Computed electron affinity and band gap for films that contain arsenic

Listed here are 15 films that contain arsenic with their electron affinity and band gap, calculated with HSE06@PBE in GPAW 26.7.0. The structures used here had been relaxed with r2SCAN.

```
crystal	crystal structure	film	electron affinity (eV)	band gap (eV)
PbSbAsO6(11-20)	P312	7.8 Å	4.1	4.2
AlGa2AsP2(11-20)	P3m1	3.9 Å	3.4	2.7
AlGaInAs3(11-20)	P3m1	4.1 Å	3.3	2.4
LiMgAs(110)	half-Heusler	4.4 Å	2.7	2.3
Tl3AsSe2S(010)	Cm	9.6 Å	3.2	1.9
AlInAsP(11-20)	P3m1	6.2 Å	4.1	1.8
Sr3As4(010)	Fdd2	4.4 Å	2.1	1.7
Ga2AsP(11-20)	R3m	11.8 Å	3.8	1.6
Al2Ga2AsP3(010)	Cm	9.8 Å	4.2	1.6
Al3AsPN(010)	Imm2	7.4 Å	3.7	1.5
GaIn2AsP2(010)	Imm2	12.3 Å	3.8	1.5
In2AsP(11-20)	R3m	6.3 Å	4.3	1.1
AlGa2As2P(010)	Imm2	5.9 Å	4.7	0.9
AlGa2As3(100)	Imm2	6.0 Å	4.6	0.9
Al5SbAs3P(010)	Cm	6.1 Å	4.8	0.9
```

Where the electron affinity is larger, the band gap is usually smaller. For PbSbAsO6(11-20) and Sr3As4(010) the order is not as expected. PbSbAsO6(11-20) has a larger electron affinity (4.1 eV against 2.1 eV) and a larger band gap (4.2 eV against 1.7 eV).